Below are density of states near the Fermi level and surface energy of 9 films that contain cobalt. We calculated them with VASP 6.6.1 at the PBEsol+SOC level. All calculations start from structures relaxed with PBEsol.

| crystal | crystal structure | film | DOS within 0.2 eV of the Fermi level (states/eV per atom) | surface energy (J/m²) |
|---|---|---|---|---|
| Co4Ni(100) | C2/m | 10.6 Å | 1.140 | 2.83 |
| MnAlCo2(110) | Heusler | 6.0 Å | 1.009 | 2.70 |
| Al2GaCo3(110) | P4/mmm | 4.0 Å | 1.469 | 2.30 |
| Co3Rh(311) | Cu3Au type | 4.3 Å | 1.273 | 2.70 |
| Ti2Co(100) | I4/mmm | 11.8 Å | 1.169 | 2.61 |
| CoNi(11-20) | WC type | 3.7 Å | 1.783 | 2.87 |
| Mn2GaCo(110) | F-43m | 4.0 Å | 0.664 | 2.42 |
| TiCoGe(10-10) | P-62m | 5.3 Å | 1.119 | 2.76 |
| CoNi2(0001) | P-3m1 | 6.0 Å | 1.334 | 2.17 |

The table shows no clear link between surface energy and density of states near the Fermi level. Of all entries, CoNi(11-20) has the highest surface energy, 2.87 J/m². CoNi2(0001) has the lowest one, 2.17 J/m².